**Table of band gaps for crystals of space group Cm that contain tin**

Here we look at 10 crystals of space group Cm that contain tin. The table shows their band gaps. We calculated these values with LAK, using VASP. All structures had been relaxed in advance. That relaxation used r2SCAN, a different method. The average atomic mass is given for reference. It follows from the formula of each crystal.

| crystal | mean atomic mass (u) | band gap (eV) |
|---|---|---|
| Si8GeSn2C | 45.6 | 0.000 |
| Si4Ge5Sn | 59.4 | 0.800 |
| Si4Ge5Sn3C4 | 55.0 | 0.000 |
| Sn2Sb2Te3S2 | 103.1 | 0.193 |
| ZrSi2Ge4SnO16 | 33.9 | 3.165 |
| Si7Sn9 | 79.1 | 0.458 |
| SiSn | 73.4 | 0.000 |
| Si4GeSn2C5 | 40.2 | 0.000 |
| Si3GeSnC3 | 39.0 | 0.000 |
| ZrSn2Pb3O9 | 72.9 | 3.757 |

A similar mean atomic mass does not mean a similar band gap. SiSn has 73.4 u and ZrSn2Pb3O9 has 72.9 u. Yet their band gap values are 0.000 eV and 3.757 eV. Sorting the crystals by mean atomic mass does not sort them by band gap. No clear link between the two appears here. Take the 4 crystals that contain carbon. Their band gap averages 0.000 eV. The other crystals average 1.395 eV.